I ran PBE calculations in FLEUR on 18 crystals of two elements, and the table below collects their Fermi velocity and density of states near the Fermi level. The geometries come from an earlier relaxation with LDA. Unlike the other columns, the mean atomic mass follows from the formula alone.

\begin{tabular}{lrrrr}
\hline
crystal & structure & mean Fermi velocity (×10⁵ m/s) & mean atomic mass (u) & DOS within 0.2 eV of the Fermi level (states/eV per atom) \\
\hline
GaSi & I-4m2 & 12.0 & 48.9 & 0.4 \\
Au3Sn & P-6m2 & 11.4 & 177.4 & 0.3 \\
HfN & rock salt & 11.2 & 96.2 & 0.3 \\
ZrN & rock salt & 10.4 & 52.6 & 0.3 \\
HgPd & P4/mmm & 10.0 & 153.5 & 0.2 \\
NbC & rock salt & 8.3 & 52.5 & 0.4 \\
Li2H & CdI2 type & 6.6 & 5.0 & 0.2 \\
ScBi & rock salt & 6.6 & 127.0 & 0.2 \\
RuSi2 & fluorite & 5.7 & 52.4 & 0.7 \\
PtIr & R-3m & 5.0 & 193.7 & 1.3 \\
MnZn3 & Cu3Au type & 4.4 & 62.8 & 0.5 \\
MnCu2 & P-3m1 & 3.5 & 60.7 & 1.0 \\
Ti2Ag & I4/mmm & 3.4 & 67.9 & 0.7 \\
NiPt & CsCl type & 3.3 & 126.9 & 1.6 \\
MnPd3 & Cu3Au type & 3.3 & 93.5 & 1.0 \\
CuO & zinc blende & 2.9 & 39.8 & 1.1 \\
Mn3Pd & Pmm2 & 2.3 & 67.8 & 1.2 \\
Ni3Pd & Pmm2 & 1.8 & 70.6 & 1.9 \\
\hline
\end{tabular}

The highest Fermi velocity in the table belongs to GaSi, at 12.0 ×10⁵ m/s, and the lowest to Ni3Pd, at 1.8 ×10⁵ m/s. Crystals with a higher Fermi velocity mostly have a lower density of states near the Fermi level, though not in every case. Compare GaSi with Li2H: GaSi has the higher Fermi velocity (12.0 ×10⁵ m/s versus 6.6 ×10⁵ m/s), but a density of states near the Fermi level (0.4 states/eV per atom) that is higher than that of Li2H (0.2 states/eV per atom). Mean Fermi velocity: 3.4 ×10⁵ m/s for the 4 crystals that contain manganese, 7.0 ×10⁵ m/s for all others.